Films with (110) faces: computed mean nearest-neighbour distance and surface energy

We calculated the mean nearest-neighbour distance and surface energy of 9 films with (110) faces. The method was PET-OMAD-S, and the program was UPET 0.3.1. The results are in the table.

\begin{tabular}{lrrrr}
\hline
crystal & crystal structure & film & mean nearest-neighbour distance (Å) & surface energy (J/m²) \\
\hline
SrMg(110) & CsCl type & 11.8 Å & 3.47 & 0.39 \\
PbS(110) & rock salt & 12.5 Å & 2.76 & 0.39 \\
Sc2Ta2GaAs(110) & F222 & 4.5 Å & 2.68 & 1.66 \\
CdS(110) & rock salt & 9.5 Å & 2.62 & 0.74 \\
WMo(110) & P4/mmm & 4.5 Å & 2.58 & 3.12 \\
AlRh(110) & CsCl type & 4.2 Å & 2.53 & 2.02 \\
TiNbSi4(110) & F222 & 6.2 Å & 2.45 & 2.53 \\
CdO(110) & zinc blende & 5.4 Å & 2.11 & 0.86 \\
WB(110) & I4\_1/amd & 4.4 Å & 2.03 & 2.67 \\
\hline
\end{tabular}

We saw a tendency in the table. Where the surface energy was higher, the mean nearest-neighbour distance was mostly smaller. The tendency failed for WMo(110) and CdO(110). WMo(110) had a higher surface energy (3.12 J/m² against 0.86 J/m²). But its mean nearest-neighbour distance of 2.58 Å was larger than the 2.11 Å of CdO(110).